### Table of crystals that contain copper with transverse speed of sound, longitudinal speed of sound, elastic constant C13 and elastic constant C12

The following table holds calculated transverse speed of sound, longitudinal speed of sound, elastic constant C13 and elastic constant C12 for 9 crystals that contain copper. UPET 0.3.1 was used with PET-OMat-S for all of them.

```
crystal      structure  transverse speed of sound (km/s)  longitudinal speed of sound (km/s)  C13 (GPa)  C12 (GPa)
Cu6Au             R-3m                             1.938                               4.267      97.62     119.26
AlCoCu2            R3m                             2.646                               5.298      84.53     100.72
CoCu2SiTe4       I-42m                             1.762                               3.572      41.07      42.32
CdCuAgSiSe4        I-4                             1.936                               3.906      44.87      48.29
BaCu2S2         I4/mmm                             2.386                               4.460      43.57      34.52
Cu2AgAuSn2        I4mm                             1.613                               3.399      71.49      57.48
Cu2NCl            P3m1                             2.063                               4.211      24.03      73.49
Al2Ni3Cu3        P-4m2                             2.894                               5.684     143.38     112.24
CoCu2Pt           P4mm                             2.435                               4.646     144.61      98.31
```

No crystal in the table has an elastic constant C13 above that of CoCu2Pt, which is 144.61 GPa. No crystal has one below that of Cu2NCl, which is 24.03 GPa. As a rule, a higher elastic constant C12 goes with a higher elastic constant C13 in this table. The tendency does not hold for Cu6Au and CoCu2Pt. The elastic constant C12 of Cu6Au is 119.26 GPa, that of CoCu2Pt is 98.31 GPa. The elastic constant C13 of Cu6Au is 97.62 GPa, that of CoCu2Pt is 144.61 GPa, so it is lower for Cu6Au.